# Computed minimum direct gap and energy above the bulk for sheets that contain oxygen

All minimum direct gap and energy above the bulk values for the 10 sheets that contain oxygen below were calculated in VASP at the PBE+D3(BJ) level.

| crystal | form | minimum direct gap (eV) | energy above the bulk (J/m²) |
|---|---|---|---|
| SnPbO2 | 3 layers | 1.690 | 0.479 |
| AgNO2 | 5 layers | 1.459 | 0.368 |
| Nb2O5 | single layer | 2.970 | 0.541 |
| NiO2 | 2 layers | 1.278 | 0.337 |
| WMoO4 | 3 layers | 1.474 | 0.477 |
| CaH2O2 | 2 layers | 3.716 | 0.508 |
| IO3 | 2 layers | 1.866 | 0.314 |
| HfO2 | 3 layers | 4.905 | 0.359 |
| LiIO4 | 3 layers | 1.996 | 0.396 |
| GaInO2 | 2 layers | 0.932 | 0.468 |

The minimum direct gap ranges from 0.932 eV for GaInO2 up to 4.905 eV for HfO2. Within this set, knowing the energy above the bulk of a crystal says little about its minimum direct gap.